# Films with (110) faces and their calculated ionisation energy, minimum direct gap and electron affinity

For 16 films with (110) faces, we calculated the ionisation energy, minimum direct gap and electron affinity with PBE, using CP2K 2026.2. The results are collected in the table below.

| crystal | crystal structure | film | ionisation energy (eV) | minimum direct gap (eV) | electron affinity (eV) |
|---|---|---|---|---|---|
| NbN(110) | I4_1md | 5.1 Å | 2.91 | 0.3 | 2.8 |
| ScN(110) | rock salt | 9.6 Å | 3.44 | 0.8 | 2.9 |
| In2SbP(110) | – | 8 Å, Sb at the surface | 4.08 | 0.5 | 3.6 |
| Ge(110) | diamond | 10.0 Å, H-capped | 4.36 | 0.8 | 3.8 |
| SiGe(110) | zinc blende | 17.8 Å, H-capped | 4.51 | 1.0 | 3.5 |
| InAs(110) | zinc blende | 8.8 Å | 4.89 | 0.8 | 4.1 |
| Sb4Te3Se3(110) | C2/m | 7.0 Å | 5.04 | 0.8 | 4.2 |
| CuCl(110) | zinc blende | 9.6 Å | 5.18 | 1.0 | 4.1 |
| Ga2Ag2SeS3(110) | – | 8 Å, Se at the surface | 5.87 | 1.7 | 4.2 |
| LaNO4(110) | I4_1/amd | 5.0 Å | 5.96 | 2.7 | 3.2 |
| Cd3Se2S(110) | Cmc2_1 | 8.5 Å | 5.97 | 1.7 | 4.3 |
| NaLiCl2(110) | – | 7 Å, Na at the surface | 6.04 | 4.5 | 1.5 |
| In2BN3(110) | – | 11 Å, B at the surface | 6.18 | 0.5 | 6.0 |
| TiO2(110) | C2/m | 3.6 Å | 7.51 | 3.2 | 4.3 |
| SnO2(110) | I-42d | 6.2 Å | 7.94 | 1.6 | 6.3 |
| K2SiF6(110) | Fm-3m | 8.8 Å | 8.37 | 6.6 | 1.7 |

As a rule, though not without exceptions, the crystals with the higher ionisation energies also show the larger minimum direct gaps. Compared with SiGe(110), In2BN3(110) has a higher ionisation energy (6.18 eV versus 4.51 eV) but a minimum direct gap that is smaller (0.5 eV versus 1.0 eV), contrary to the general tendency.

The same kind of deviation appears for SnO2(110) relative to LaNO4(110), since SnO2(110) combines a higher ionisation energy (7.94 eV, compared with 5.96 eV) with a smaller minimum direct gap (1.6 eV, compared with 2.7 eV). The minimum direct gap ranges from 0.3 eV for NbN(110) to 6.6 eV for K2SiF6(110). With almost equal ionisation energies (5.97 eV for Cd3Se2S(110), 6.04 eV for NaLiCl2(110)), the two crystals still differ distinctly in minimum direct gap: 1.7 eV against 4.5 eV.